## Films that contain silicon compared by work function and density of states near the Fermi level

The table below gives the work function and density of states near the Fermi level of 8 films that contain silicon, calculated with PBE in VASP. Keep in mind that the structures were not relaxed with the same method: the relaxation was done with PBEsol.

```json
[
  {"crystal": "CoSi2(111)", "crystal structure": "fluorite", "film": "15.3 Å", "work function (eV)": 5.1, "DOS within 0.2 eV of the Fermi level (states/eV per atom)": 0.5},
  {"crystal": "WSiGe(110)", "crystal structure": "I4mm", "film": "4.6 Å", "work function (eV)": 4.5, "DOS within 0.2 eV of the Fermi level (states/eV per atom)": 0.9},
  {"crystal": "WMo2Si2Ge4(001)", "crystal structure": "C2/m", "film": "6.2 Å", "work function (eV)": 4.4, "DOS within 0.2 eV of the Fermi level (states/eV per atom)": 0.7},
  {"crystal": "CoNiSi2(110)", "crystal structure": "P4/mmm", "film": "11.8 Å", "work function (eV)": 4.8, "DOS within 0.2 eV of the Fermi level (states/eV per atom)": 0.6},
  {"crystal": "TiSi(001)", "crystal structure": "Pnma", "film": "12.4 Å", "work function (eV)": 4.1, "DOS within 0.2 eV of the Fermi level (states/eV per atom)": 0.8},
  {"crystal": "NiSi(100)", "crystal structure": "Pmmn", "film": "5.9 Å", "work function (eV)": 4.9, "DOS within 0.2 eV of the Fermi level (states/eV per atom)": 0.4},
  {"crystal": "Zr2Si(101)", "crystal structure": "I4/mcm", "film": "4.1 Å", "work function (eV)": 3.4, "DOS within 0.2 eV of the Fermi level (states/eV per atom)": 1.1},
  {"crystal": "TiSi2(100)", "crystal structure": "Fddd", "film": "3.6 Å", "work function (eV)": 3.9, "DOS within 0.2 eV of the Fermi level (states/eV per atom)": 0.6}
]
```

A higher density of states near the Fermi level usually goes with a smaller work function in this table. This is a tendency, and it has exceptions. WSiGe(110) and TiSi2(100) run against this: WSiGe(110) has the higher density of states near the Fermi level (0.9 states/eV per atom against 0.6 states/eV per atom), yet its work function is larger (4.5 eV against 3.9 eV). Of all the crystals listed, Zr2Si(101) has the highest density of states near the Fermi level (1.1 states/eV per atom) and NiSi(100) the lowest (0.4 states/eV per atom).